For 12 nickel-doped crystals, the change in volume per atom, density of states near the Fermi level, distance to the site's neighbours and substitution energy were computed with HSE06 using the unnamed plane-wave code, and the results are given in the table.

```
crystal,crystal structure,defect,change in volume (%),DOS within 0.4 eV of the Fermi level (states/eV per atom),mean distance to neighbours (Å),substitution energy (eV)
Rh,fcc,"Ni-doped, cell of 27 atoms",-0.594,1.0,2.6603,0.7
Nb3Pt,Pm-3n,"Ni-doped, cell of 32 atoms",-0.666,0.8,2.8319,1.8
InPd3,I4/mmm,"Ni-doped, cell of 32 atoms",-0.779,0.3,2.7895,0.9
CoSi2,fluorite,"Ni-doped, cell of 48 atoms",0.026,0.3,2.2940,1.7
AlCo,CsCl type,"Ni-doped, cell of 32 atoms",0.414,0.3,2.4495,-0.1
Sb,R-3m,"Ni-doped, cell of 32 atoms",-3.369,0.3,2.7723,1.2
CuSn,NiAs type,"Ni-doped, cell of 32 atoms",-1.002,0.2,2.6081,-0.6
Al3Cu2,P-3m1,"Ni-doped, cell of 30 atoms",-0.767,0.2,2.5795,-1.6
Pt2Ge,P-62m,"Ni-doped, cell of 27 atoms",-0.853,0.2,2.7672,0.4
Pt2Si,P31m,"Ni-doped, cell of 27 atoms",-0.917,0.1,2.7191,0.4
WSi2,I4/mmm,"Ni-doped, cell of 27 atoms",-0.497,0.1,2.5878,2.1
CoPtO2,R-3m,"Ni-doped, cell of 28 atoms",0.998,0.1,1.9804,0.4
```

As a rule, though with some exceptions, the change in volume per atom is smaller for crystals whose distance to the site's neighbours is larger. The tendency does not hold for Ni-doped Nb3Pt and Ni-doped CuSn: Ni-doped Nb3Pt has the larger distance to the site's neighbours of the two, 2.8319 Å against 2.6081 Å, but its change in volume per atom, -0.666 %, is larger than that of Ni-doped CuSn, -1.002 %.

A similar distance to the site's neighbours, 2.7723 Å for Ni-doped Sb and 2.7672 Å for Ni-doped Pt2Ge, does not imply a similar change in volume per atom here, since the values are -3.369 % and -0.853 %. A mean distance to the site's neighbours of 2.2413 Å is found for the 3 crystals that contain cobalt, against 2.7017 Å for all others in the table. Of the crystals listed, Ni-doped Nb3Pt has the largest distance to the site's neighbours, at 2.8319 Å, and Ni-doped CoPtO2 has the smallest, at 1.9804 Å.